# Computed volume per atom, density and band gap of crystals of three elements

The table below lists 7 crystals of three elements with their volume per atom, density and band gap. All of these values come from LAK calculations run in VASP 6.6.1.

```
crystal,structure,volume per atom (Å³),density (g/cm³),band gap (eV)
Ti7C3N4,I4mm,10.028,5.052,0.0
MgCo6P4,P-6m2,11.401,6.644,0.0
YNiGe3,Cmmm,18.576,6.534,0.0
LuRu2Si2,I4/mmm,16.423,8.762,0.0
GeSb2Se4,I-4m2,27.694,5.414,0.0
W3MoO12,P4/mmm,13.922,6.258,0.6
AgBiO2,R-3m,19.069,7.595,1.3
```

If you look for a relation between the band gap and the volume per atom here, you won't find a clear one. Of all the crystals here, GeSb2Se4 has the largest volume per atom, at 27.694 Å³, and Ti7C3N4 has the smallest, at 10.028 Å³.